Results for crystals of space group Pmma that contain tungsten: transverse speeds of sound

The following table holds calculated values of the transverse speeds of sound for 10 crystals of space group Pmma that contain tungsten. The calculations were done with PET-OMat-S in UPET 0.3.1. The column with the mean atomic mass is given by the formula alone and is not a calculated result.

```
crystal      mean atomic mass (u)  transverse speed of sound (km/s)
VWN2                        65.70                               4.5
VWO5                        44.97                               4.1
RuWO5                       52.13                               3.9
NbVW2Si4Ge4                 76.20                               3.8
ZrWN2                       75.77                               3.8
TiCo4W                      77.91                               3.3
RhW                        143.38                               2.9
RhIrW2                     165.70                               2.9
IrW                        188.03                               2.8
RuW                        142.45                               2.2
```

A tendency can be seen for the transverse speed of sound to be lower where the mean atomic mass is higher. This does not hold for RhIrW2 and RuW. The mean atomic mass of RhIrW2 is higher (165.70 u against 142.45 u), but its transverse speed of sound is higher, at 2.9 km/s against 2.2 km/s. The transverse speed of sound is highest for VWN2 (4.5 km/s) and lowest for RuW (2.2 km/s).